For 14 crystals of four elements, the table gives the bulk modulus and formation energy. These are calculated values, obtained with r2SCAN+D3(BJ) in the unnamed code. The mean atomic mass is not a calculated result. It follows directly from the chemical formula.

```
crystal             bulk modulus (GPa)  mean atomic mass (u)  formation energy (eV/atom)
Sc2AlInN4 (Cm)                  218.19                    36                      -1.404
ScZnGaO4 (Imma)                 180.34                    35                      -2.601
Sc3Ga2InN6 (R3)                 155.91                    39                      -1.190
ScInCu2O4 (P-3m1)               148.47                    44                      -1.964
YBiS2O (P4/nmm)                  72.33                    76                      -2.011
BiSbSe2S (P2/m)                  34.54                   104                      -0.383
Bi3SbSe4S2 (Pm)                  32.26                   113                      -0.426
Ga4TeSeS2 (P3m1)                 31.49                    69                      -0.638
Hg3Bi2S2Cl8 (C2/m)               31.34                    91                      -0.944
Ga4TeSe2S (P3m1)                 30.61                    75                      -0.612
Cd2AsPSe6 (R3)                   27.79                    80                      -0.357
In4TeSeS2 (P3m1)                 26.94                    91                      -0.627
BiSb3Se4S2 (Pm)                  24.11                    95                      -0.342
TeH4CN2 (P2_1/c)                 12.21                    21                      -0.098
```

By and large, the bulk modulus and the formation energy move in opposite directions here: where the bulk modulus is higher, the formation energy is usually lower. A case that breaks the pattern is BiSbSe2S. Its bulk modulus of 34.54 GPa is higher than the 31.34 GPa of Hg3Bi2S2Cl8, and yet its formation energy, at -0.383 eV/atom, is higher than the -0.944 eV/atom of Hg3Bi2S2Cl8. A mean bulk modulus of 175.73 GPa is found for the 4 crystals that contain scandium, against 32.36 GPa for the remaining ones.